The following table contains effective electron mass and Poisson's ratio for 8 crystals that contain nickel. The values were calculated with VASP at the PBEsol level.

| crystal | electron mass (mₑ) | Poisson's ratio |
|---|---|---|
| RbNiCl3 (P6_3/mmc) | 2.72 | 0.348 |
| Cs2NiF6 (Fm-3m) | 4.42 | 0.328 |
| Ti2NiPtGe2 (R3m) | 2.35 | 0.304 |
| Ti2NiPtGe2 (P-4m2) | 0.91 | 0.299 |
| ScNiP (half-Heusler) | 1.10 | 0.271 |
| Ti4Ni4SiGe3 (P-43m) | 0.86 | 0.260 |
| Hf4Ni4Ge3Sn (P-43m) | 0.57 | 0.258 |
| Mg3NiO4 (Pm-3m) | 1.28 | 0.232 |

The Poisson's ratio is mostly higher where the effective electron mass is larger. This tendency is not followed by Mg3NiO4 and Ti2NiPtGe2 (P-4m2). Although Mg3NiO4 has the larger effective electron mass (1.28 mₑ against 0.91 mₑ), its Poisson's ratio is lower (0.232 against 0.299). The Poisson's ratio ranges from 0.232 for Mg3NiO4 to 0.348 for RbNiCl3. Some of these crystals exist only on paper, and calculations of this kind do not show whether all of them can be made.